# Calculated band gap, Young's modulus and entropy at 298 K of crystals of four elements

The values below are band gap, Young's modulus and entropy at 298 K of 9 crystals of four elements, computed with PBEsol as implemented in VASP.

```
crystal,structure,band gap (eV),Young's modulus (GPa),entropy at 298 K (J/(K·mol of atoms))
TaRuWMo,F-43m,0.00,321.42,35
Hf3TiNi4Sn4,P-43m,0.40,204.17,32
YScNi2Bi2,P-4m2,0.17,141.91,36
Al3SbAsP,Cm,0.77,94.13,28
ZnCu2GeSe4,I-42m,0.00,75.15,37
AlIn2Sb2P,I-4m2,0.20,67.91,37
Ba2Mg4Sb3As,Cm,0.76,67.28,38
CdCu2SiTe4,I-42m,0.39,60.27,41
K4Mg4Sb3P,I4mm,1.27,38.99,38
```

The Young's modulus ranges from 38.99 GPa for K4Mg4Sb3P to 321.42 GPa for TaRuWMo. As a tendency, Young's modulus and entropy at 298 K move in opposite directions across these crystals. Against this tendency, TaRuWMo combines a higher Young's modulus than Al3SbAsP (321.42 GPa against 94.13 GPa) with an entropy at 298 K that is higher (35 J/(K·mol of atoms) against 28 J/(K·mol of atoms)). For the 4 crystals that contain antimony, the mean Young's modulus comes to 67.08 GPa. The remaining crystals average 160.58 GPa.